We calculated the basal-plane Drude plasma energy and elastic constant C44 of 9 crystals of three elements with r2SCAN, using the unnamed plane-wave code, and collected the results in the table below.

| crystal | basal-plane Drude plasma energy (eV) | C44 (GPa) |
|---|---|---|
| TiTaGe2 (R-3m) | 4.36 | 99.94 |
| Cu2PtW (P4/mmm) | 6.23 | 39.61 |
| VWN2 (P-6m2) | 5.29 | 199.12 |
| PtRhMo2 (P4mm) | 6.52 | 91.51 |
| NiCu2Ag (I4/mmm) | 5.67 | 77.65 |
| Al2NiRu (P4/mmm) | 5.21 | 119.56 |
| HfNbSi2 (R-3m) | 4.33 | 104.70 |
| TiTaSi2 (R-3m) | 4.65 | 98.07 |
| HfTiB2 (P4/mmm) | 7.07 | 56.95 |

Looking at the elastic constant C44, VWN2 comes out on top with 199.12 GPa, and Cu2PtW comes last with 39.61 GPa. On the whole, the elastic constant C44 goes down as the basal-plane Drude plasma energy goes up: where the basal-plane Drude plasma energy is higher, the elastic constant C44 is mostly lower. For VWN2 against TiTaGe2 it works the other way: the higher basal-plane Drude plasma energy belongs to VWN2 (5.29 eV against 4.36 eV), but the elastic constant C44 of VWN2 is higher (199.12 GPa against 99.94 GPa). The basal-plane Drude plasma energy barely differs between VWN2 (5.29 eV) and Al2NiRu (5.21 eV), yet the elastic constant C44 is 199.12 GPa for the first and 119.56 GPa for the second.